The table below lists the Debye temperature, density and elastic constant C12 of 8 crystals that contain germanium, all calculated with PBEsol in VASP.

| crystal | structure | elastic Debye temperature (K) | density (g/cm³) | C12 (GPa) |
|---|---|---|---|---|
| CsGeBr3 | cubic perovskite | 187 | 4.53 | 11 |
| Li2CuGe | F-43m | 438 | 4.89 | 52 |
| ZrGeO3 | cubic perovskite | 512 | 5.14 | 86 |
| SrGeO3 | cubic perovskite | 666 | 6.26 | 112 |
| Ge2PbTe3 | P-3m1 | 249 | 7.20 | 17 |
| ZrPdGe | half-Heusler | 342 | 7.94 | 117 |
| ZrTaGe2 | P4/mmm | 320 | 9.34 | 165 |
| WMoSiGe | P3m1 | 436 | 10.47 | 137 |

- The density is highest for WMoSiGe, at 10.47 g/cm³, and lowest for CsGeBr3, at 4.53 g/cm³.
- Broadly speaking, the elastic constant C12 and the density rise together, though there are some exceptions.
- One exception concerns ZrGeO3 and Ge2PbTe3. The elastic constant C12 is higher for ZrGeO3 (86 GPa) than for Ge2PbTe3 (17 GPa), while the density of ZrGeO3, at 5.14 g/cm³, is lower than that of Ge2PbTe3, at 7.20 g/cm³.